### Computed elastic constant C44, lattice parameter a and elastic constant C11 for a set of crystals with the antifluorite structure

Below we give the elastic constant C44, lattice parameter a and elastic constant C11 for 8 crystals with the antifluorite structure, as calculated with vdW-DF-cx in SIESTA.

| crystal | C44 (GPa) | a (Å) | C11 (GPa) |
|---|---|---|---|
| Rh2P | 52.07 | 5.5191 | 486 |
| Rh2Sb | 41.83 | 6.0345 | 232 |
| Rh2Bi | 29.33 | 6.2033 | 173 |
| Mg2Si | 45.78 | 6.3911 | 121 |
| Mg2Sn | 32.18 | 6.8024 | 78 |
| Mg2Pb | 28.88 | 6.8920 | 70 |
| Cd2Pb | 0.32 | 7.0024 | 41 |
| In2Pb | 0.14 | 7.3247 | 36 |

Sorting the crystals by lattice parameter a gives exactly the reverse of the order by elastic constant C11. Averaged over the 3 crystals that contain rhodium, the elastic constant C11 is 297 GPa. The other crystals give a mean of 69 GPa. The highest elastic constant C11 belongs to Rh2P (486 GPa) and the lowest elastic constant C11 to In2Pb (36 GPa).